For 12 point defects in crystals that contain germanium, I give the maximum gap near the Fermi level, change in volume per atom and distance to the site's neighbours below. These are calculated values, obtained with r2SCAN+rVV10 as implemented in the unnamed code.

```
crystal	crystal structure	defect	max. gap near the Fermi level (eV)	change in volume (%)	mean distance to neighbours (Å)
GeBi2Te4	R3m	25% As	0.44	-9.03	2.986
Ge2SnPbSe4	Pm	12.5% Cl, +2.25% biaxial strain in the (001) plane	0.73	-2.00	2.914
PdGeS3	C2/m	Ga-doped, cell of 30 atoms	1.18	-1.21	2.271
In2Ge2O7	Fd-3m	Si-doped, cell of 44 atoms	2.09	-1.15	1.795
ZnAg2GeTe4	I-4	Ga-doped, cell of 32 atoms	0.44	-0.35	2.618
Si2Ge	P3m1	As-doped, cell of 54 atoms	0.60	0.01	2.440
Ge3N4	P6_3/m	8.33% Ni	0.87	0.62	1.857
CdGeP2	I-42d	S-doped, cell of 32 atoms	0.91	0.65	2.529
MgGeAs2	I-42d	Ta-doped, cell of 32 atoms	0.62	0.89	2.475
Ge2Sn4Te3Se3	Pm	Sb-doped, cell of 24 atoms	0.24	1.36	3.074
Si5GeN8	Pm	S-doped, cell of 42 atoms	3.75	2.51	2.146
GeSnO4	Cmmm	In-doped, cell of 24 atoms	1.93	4.81	2.123
```

The largest change in volume per atom in the table belongs to In-doped GeSnO4, at 4.81 %, and the smallest to GeBi2Te4 with 25% As, at -9.03 %. The change in volume per atom does not follow the maximum gap near the Fermi level in any clear way here. The 3 crystals that contain tellurium have a mean change in volume per atom of -2.67 %. The others average 0.57 %.